Below are volume per atom and formation energy of 13 crystals that contain tin, all computed with rev-vdW-DF2 using Quantum ESPRESSO.

```
crystal       structure  volume per atom (Å³)  formation energy (eV/atom)
In4SnC2             R3m                 21.51                        0.72
Ta4Ge3Sn4C5        P3m1                 18.42                        0.41
MoSnTe4            P2/m                 28.82                       -0.08
Sn3Sb6Te11Se         Cm                 32.15                       -0.18
SnPb4Te4Se         P4mm                 30.96                       -0.21
SnBiSbTe4          C2/m                 33.34                       -0.21
ZnSnTe2             R3m                 33.16                       -0.25
GeSn2Se6          P-31m                 25.38                       -0.25
Ge5Sn3Se8            Cm                 24.98                       -0.33
Pt2SnSe6          P-3m1                 22.52                       -0.36
Cd3SnTe2Se2        P4mm                 26.44                       -0.37
GeSn3AsS2Cl          Pm                 25.07                       -0.46
Sc6Sn3Te11Se         Cm                 30.27                       -0.96
```

In4SnC2 shows the highest formation energy here (0.72 eV/atom), while Sc6Sn3Te11Se shows the lowest (-0.96 eV/atom). The volume per atom and the formation energy show no clear relation in this table. For the 7 entries that contain selenium, the mean formation energy comes to -0.38 eV/atom, compared with 0.02 eV/atom for the rest.